The table below lists 12 crystals that contain phosphorus with their Young's modulus, Debye temperature and mean nearest-neighbour distance. All values were calculated with PET-MAD-S 1.6 in UPET.

```
crystal       structure  Young's modulus (GPa)  elastic Debye temperature (K)  mean nearest-neighbour distance (Å)
AlB3AsP3           P3m1                    222                         718.33                                2.034
B3SbAsP            P3m1                    258                         630.61                                2.042
AlGaBP3            Imm2                    168                         588.91                                2.200
Al3B2As3P2         Imm2                    152                         522.93                                2.231
W2Mo2BP            P2_1                    335                         455.76                                2.259
TaNb3As2P2           Cm                    242                         440.28                                2.553
Ga4B2Sb3P3           P1                    132                         390.64                                2.216
Al4SbAs2P            Cm                     94                         371.84                                2.445
Al2In3P5           Imm2                     93                         352.91                                2.433
Mg2GeSnAs2P2         C2                     71                         306.08                                2.449
Al4In2Sb4AsP         Cm                     69                         264.33                                2.605
Al2Ga2Bi2SbP         C2                     76                         252.21                                2.529
```

The Young's modulus is highest for W2Mo2BP (335 GPa) and lowest for Al4In2Sb4AsP (69 GPa). On the whole, a higher Debye temperature tends to come with a higher Young's modulus. An exception: AlB3AsP3 has a Debye temperature of 718.33 K and W2Mo2BP one of 455.76 K, so the Debye temperature of AlB3AsP3 is higher. Even so, the Young's modulus of AlB3AsP3 (222 GPa) is lower than that of W2Mo2BP (335 GPa). Among the entries, 6 crystals contain boron. Their Young's modulus averages 211 GPa, and that of the other crystals 108 GPa.